Calculations were carried out with CP2K 2026.2 at the rev-vdW-DF2 level for 12 crystals of the Cu3Au type. The lattice parameter a, elastic constant C11 and longitudinal speed of sound obtained are listed below.

| crystal | a (Å) | C11 (GPa) | longitudinal speed of sound (km/s) |
|---|---|---|---|
| LaSn3 | 4.88 | 72.13 | 3.429 |
| LuIn3 | 4.58 | 84.80 | 3.155 |
| LaIn3 | 4.78 | 86.68 | 3.510 |
| LuGa3 | 4.19 | 118.74 | 3.724 |
| LuAl3 | 4.17 | 165.79 | 5.340 |
| LaPd3 | 4.23 | 171.46 | 4.242 |
| YPd3 | 4.10 | 193.00 | 4.692 |
| Pd3Sn | 4.05 | 204.74 | 4.515 |
| LuPd3 | 4.05 | 212.83 | 4.414 |
| ZrPd3 | 4.01 | 272.95 | 5.304 |
| InIr3 | 3.97 | 325.35 | 4.539 |
| GaIr3 | 3.86 | 344.65 | 4.636 |

The lattice parameter a and the longitudinal speed of sound are found to change in opposite directions in most cases. LuAl3 goes against this: its lattice parameter a is larger than that of InIr3 (4.17 Å against 3.97 Å), yet its longitudinal speed of sound is higher (5.340 km/s against 4.539 km/s). Averaged over the 3 crystals that contain lanthanum, the longitudinal speed of sound is 3.727 km/s. For the remaining crystals, the average is 4.480 km/s.